## Properties of gallium vacancies: maximum shift of a host atom, outward shift of the neighbours and maximum gap near the Fermi level

The table below lists the maximum shift of a host atom, outward shift of the neighbours and maximum gap near the Fermi level of 12 gallium vacancies, calculated with PBEsol in GPAW 26.7.0.

| crystal | crystal structure | defect | max. shift of a host atom (Å) | mean outward shift of neighbours (Å) | max. gap near the Fermi level (eV) |
|---|---|---|---|---|---|
| GaInSeS | – | Ga vacancy, sheet, cell of 35 atoms | 1.2 | -0.61 | 1.527 |
| BaGa4Se7 | Pc | Ga vacancy (site 1 of 4), cell of 23 atoms | 0.9 | -0.37 | 1.147 |
| MnGa2S4 | I-4 | Ga vacancy (site 2 of 2), cell of 34 atoms | 0.5 | -0.34 | 0.219 |
| GaS | – | Ga vacancy, sheet, cell of 35 atoms | 1.3 | -0.30 | 2.024 |
| AlGa6SbAs6 | Cm | Ga vacancy (site 2 of 6), cell of 27 atoms | 0.3 | -0.28 | 0.345 |
| GaAlAs2 | Cm | Ga vacancy (site 3 of 3), cell of 35 atoms | 0.3 | -0.27 | 0.896 |
| Al5Ga2As7 | C2 | Ga vacancy, cell of 27 atoms | 0.4 | -0.27 | 1.134 |
| Ga3AlAs4 | Pm | Ga vacancy (site 5 of 6), cell of 31 atoms | 0.3 | -0.24 | 0.478 |
| Al2GaAs3 | Cc | Ga vacancy, cell of 35 atoms | 0.3 | -0.22 | 1.193 |
| AlGa2As3 | Cm | Ga vacancy (site 2 of 4), cell of 23 atoms | 0.3 | -0.21 | 0.450 |
| Ga5CuSe8 | P-42m | Ga vacancy (site 2 of 2), cell of 27 atoms | 0.1 | -0.14 | 0.764 |
| Ga2TeSe | – | Ga vacancy (next to 1 Ga and 3 Te), sheet, cell of 35 atoms | 0.5 | -0.12 | 0.237 |

As a rule, though with some exceptions, the outward shift of the neighbours is smaller for crystals whose maximum shift of a host atom is larger. The tendency does not hold for the Ga vacancy in Ga2TeSe and the Ga vacancy in AlGa6SbAs6: the Ga vacancy in Ga2TeSe has the larger maximum shift of a host atom of the two, 0.5 Å against 0.3 Å, but its outward shift of the neighbours, -0.12 Å, is larger than that of the Ga vacancy in AlGa6SbAs6, -0.28 Å.

At -0.12 Å, the Ga vacancy in Ga2TeSe has the largest outward shift of the neighbours in the table, and the Ga vacancy in GaInSeS, at -0.61 Å, has the smallest. For the 3 crystals that contain sulfur, the mean outward shift of the neighbours comes to -0.42 Å, whereas the other crystals average -0.24 Å.